We calculated the density of states near the Fermi level and mean nearest-neighbour distance of 12 elemental crystals with MS2, using VASP 6.6.1. The values are collected below.

```
crystal,DOS within 0.2 eV of the Fermi level (states/eV per atom),mean nearest-neighbour distance (Å)
Sn (diamond),0.04,2.82
Sn (P6_3/mmc),0.04,2.82
Ag (R-3m),0.28,2.88
Au (fcc),0.28,2.88
In (Cmcm),0.46,3.21
Mo (bcc),0.58,2.73
Bi (bcc),0.63,3.38
Co (hcp),0.82,2.45
Ni (fcc),1.15,2.45
Ta (bcc),1.29,2.84
La (P6_3/mmc),1.48,3.68
Rh (hcp),1.62,2.67
```

Similar mean nearest-neighbour distances do not imply similar densities of states near the Fermi level: Ag and Ta have mean nearest-neighbour distances of 2.88 Å and 2.84 Å but densities of states near the Fermi level of 0.28 states/eV per atom and 1.29 states/eV per atom. The mean nearest-neighbour distance and the density of states near the Fermi level show no clear relation in this table.